Values of formation energy and band gap for 12 crystals that contain zinc. They were calculated in GPAW 26.7.0 with LDA. Mean atomic mass comes from the formula alone, not from the calculations.

| crystal | structure | formation energy (eV/atom) | mean atomic mass (u) | band gap (eV) |
|---|---|---|---|---|
| ZnSnSb2 | I-42d | -0.02 | 107 | 0.00 |
| ZnNi | R-3m | -0.18 | 62 | 0.00 |
| MgZnPd2 | Heusler | -0.66 | 76 | 0.00 |
| ZnSnN2 | R3m | -0.13 | 53 | 0.00 |
| ZnAg | Fd-3m | 0.00 | 87 | 0.00 |
| Zn5CdO6 | Cm | -1.59 | 45 | 0.32 |
| LiZnAs | half-Heusler | -0.52 | 49 | 0.76 |
| Mg3Zn5Te2Se6 | P1 | -0.77 | 71 | 1.16 |
| ZnSnO3 | R3c | -1.88 | 46 | 1.54 |
| ZnBe2CdO4 | Pm | -2.10 | 32 | 1.56 |
| Sr2ZnMoO6 | Fm-3m | -2.72 | 43 | 1.94 |
| ZnCdF4 | Cmmm | -2.38 | 42 | 2.74 |

Formation energy ranges from -2.72 eV/atom for Sr2ZnMoO6 to 0.00 eV/atom for ZnAg. Band gap and formation energy tend to move in opposite directions. Where the band gap is larger, the formation energy is mostly lower.

LiZnAs goes against this: its band gap is larger than that of MgZnPd2 (0.76 eV against 0.00 eV), yet its formation energy is higher (-0.52 eV/atom against -0.66 eV/atom). The mean formation energy is -2.07 eV/atom over the 4 crystals that contain oxygen. Over the others it is -0.58 eV/atom.